### Memo on elastic constant C11, Debye temperature and bulk modulus of crystals that contain oxygen

I ran SevenNet-0 calculations in SevenNet for 19 crystals that contain oxygen and collected their elastic constant C11, Debye temperature and bulk modulus in the table below. The column with the mean atomic mass comes from the formula alone.

```json
[
  {"crystal": "HfTaO4 (P4/mmm)", "C11 (GPa)": 366.6, "elastic Debye temperature (K)": 425, "mean atomic mass (u)": 70.6, "bulk modulus (GPa)": 255.8},
  {"crystal": "NaLaTi2O6 (Fm-3m)", "C11 (GPa)": 318.4, "elastic Debye temperature (K)": 630, "mean atomic mass (u)": 35.4, "bulk modulus (GPa)": 176.4},
  {"crystal": "AlInO3 (R-3)", "C11 (GPa)": 306.5, "elastic Debye temperature (K)": 543, "mean atomic mass (u)": 38.0, "bulk modulus (GPa)": 175.4},
  {"crystal": "Sc2AlInO6 (P-6m2)", "C11 (GPa)": 263.1, "elastic Debye temperature (K)": 558, "mean atomic mass (u)": 32.8, "bulk modulus (GPa)": 170.1},
  {"crystal": "BaSr2Hf3O9 (P4/mmm)", "C11 (GPa)": 326.7, "elastic Debye temperature (K)": 483, "mean atomic mass (u)": 66.1, "bulk modulus (GPa)": 165.6},
  {"crystal": "MgZnCdO3 (P3m1)", "C11 (GPa)": 237.6, "elastic Debye temperature (K)": 433, "mean atomic mass (u)": 41.7, "bulk modulus (GPa)": 157.7},
  {"crystal": "LaTiSO2 (P4/mmm)", "C11 (GPa)": 280.4, "elastic Debye temperature (K)": 423, "mean atomic mass (u)": 50.2, "bulk modulus (GPa)": 143.1},
  {"crystal": "AlInCu2O4 (P-3m1)", "C11 (GPa)": 164.8, "elastic Debye temperature (K)": 375, "mean atomic mass (u)": 41.6, "bulk modulus (GPa)": 138.5},
  {"crystal": "ScZn3InO6 (R3m)", "C11 (GPa)": 213.6, "elastic Debye temperature (K)": 413, "mean atomic mass (u)": 41.1, "bulk modulus (GPa)": 138.1},
  {"crystal": "MgCuO3 (R-3)", "C11 (GPa)": 213.8, "elastic Debye temperature (K)": 505, "mean atomic mass (u)": 27.2, "bulk modulus (GPa)": 136.3},
  {"crystal": "InCuO2 (P6_3/mmc)", "C11 (GPa)": 162.7, "elastic Debye temperature (K)": 298, "mean atomic mass (u)": 52.6, "bulk modulus (GPa)": 127.3},
  {"crystal": "ZnCd2O3 (P-6m2)", "C11 (GPa)": 138.1, "elastic Debye temperature (K)": 271, "mean atomic mass (u)": 56.4, "bulk modulus (GPa)": 112.7},
  {"crystal": "ZnCdO2 (P-4m2)", "C11 (GPa)": 162.0, "elastic Debye temperature (K)": 296, "mean atomic mass (u)": 52.4, "bulk modulus (GPa)": 112.6},
  {"crystal": "Mg2Cu3O5 (I-4m2)", "C11 (GPa)": 171.0, "elastic Debye temperature (K)": 309, "mean atomic mass (u)": 31.9, "bulk modulus (GPa)": 105.2},
  {"crystal": "ScAlBi2O6 (R3)", "C11 (GPa)": 206.6, "elastic Debye temperature (K)": 365, "mean atomic mass (u)": 58.6, "bulk modulus (GPa)": 102.4},
  {"crystal": "MgCdO2 (P-4m2)", "C11 (GPa)": 155.8, "elastic Debye temperature (K)": 343, "mean atomic mass (u)": 42.2, "bulk modulus (GPa)": 102.2},
  {"crystal": "SnPbSO2 (P4/mmm)", "C11 (GPa)": 202.8, "elastic Debye temperature (K)": 334, "mean atomic mass (u)": 78.0, "bulk modulus (GPa)": 93.7},
  {"crystal": "LiMg2Cd3O8 (R3m)", "C11 (GPa)": 119.3, "elastic Debye temperature (K)": 322, "mean atomic mass (u)": 37.2, "bulk modulus (GPa)": 80.3},
  {"crystal": "SnSiO4 (I-4)", "C11 (GPa)": 46.8, "elastic Debye temperature (K)": 275, "mean atomic mass (u)": 35.1, "bulk modulus (GPa)": 18.1}
]
```

No crystal in the table exceeds HfTaO4 in bulk modulus (255.8 GPa), and none falls below SnSiO4 (18.1 GPa). The data show a positive link between elastic constant C11 and bulk modulus, although some crystals may not follow it. Not every crystal fits. Compared with ZnCd2O3, SnPbSO2 has a higher elastic constant C11 (202.8 GPa versus 138.1 GPa) but a lower bulk modulus (93.7 GPa versus 112.7 GPa). A further counterexample is ScAlBi2O6 compared with InCuO2. The elastic constant C11 of ScAlBi2O6 is higher (206.6 GPa vs. 162.7 GPa), while its bulk modulus of 102.4 GPa is lower than the 127.3 GPa I computed for InCuO2.